We computed the volume per atom and density of 17 crystals of space group Cmmm with SevenNet-l3i5 in SevenNet 0.13.0. The values are listed below. Unlike the other columns, the mean atomic mass does not come from the calculations but simply from the formula. Not all of these crystals are necessarily possible to make. Calculations like these cannot settle that, and some are known only on paper.

\begin{tabular}{lrrr}
\hline
crystal & volume per atom (Å³) & density (g/cm³) & mean atomic mass (u) \\
\hline
CoNiF4 & 11.829 & 4.53 & 32.27 \\
Al2CoNiRu2 & 12.582 & 8.22 & 62.29 \\
Cr3Mo & 12.812 & 8.16 & 62.98 \\
Pb4TeSe3 & 31.383 & 7.89 & 149.16 \\
Hf3TiB4 & 13.485 & 9.64 & 78.32 \\
Al8CoNiRh2Ru4 & 13.340 & 7.34 & 58.97 \\
Hf2Ag & 20.452 & 12.58 & 154.95 \\
ZrHfCr2N4 & 10.751 & 8.30 & 53.72 \\
NaNb2O5 & 12.819 & 4.68 & 36.10 \\
CrGeO4 & 9.833 & 5.31 & 31.44 \\
TiTa3C4 & 11.005 & 12.05 & 79.85 \\
Ti2VWO8 & 11.101 & 5.72 & 38.21 \\
CoNi3Si8 & 13.154 & 4.84 & 38.31 \\
FeCo & 11.399 & 8.36 & 57.39 \\
MnFe3 & 11.283 & 8.19 & 55.62 \\
HfSnO4 & 12.712 & 7.86 & 60.20 \\
HfTi2Pb3S9 & 23.161 & 5.66 & 78.96 \\
\hline
\end{tabular}

In most cases, a higher density goes together with a higher mean atomic mass. A comparison of ZrHfCr2N4 with HfTi2Pb3S9 runs against this tendency: ZrHfCr2N4 has a higher density (8.30 g/cm³ against 5.66 g/cm³), and yet its mean atomic mass, 53.72 u, is lower than the 78.96 u of HfTi2Pb3S9. The volume per atom is 23.161 Å³ for HfTi2Pb3S9 and 10.751 Å³ for ZrHfCr2N4. Since density is mean atomic mass over volume per atom, this larger volume makes HfTi2Pb3S9 the less dense crystal even though its atoms are heavier on average. Averaged over the 4 crystals that contain oxygen, the density is 5.89 g/cm³. For the others, the mean is 8.14 g/cm³. Pb4TeSe3 and HfSnO4 have nearly the same density (7.89 g/cm³ and 7.86 g/cm³), but their mean atomic mass differs clearly: 149.16 u for Pb4TeSe3 and 60.20 u for HfSnO4.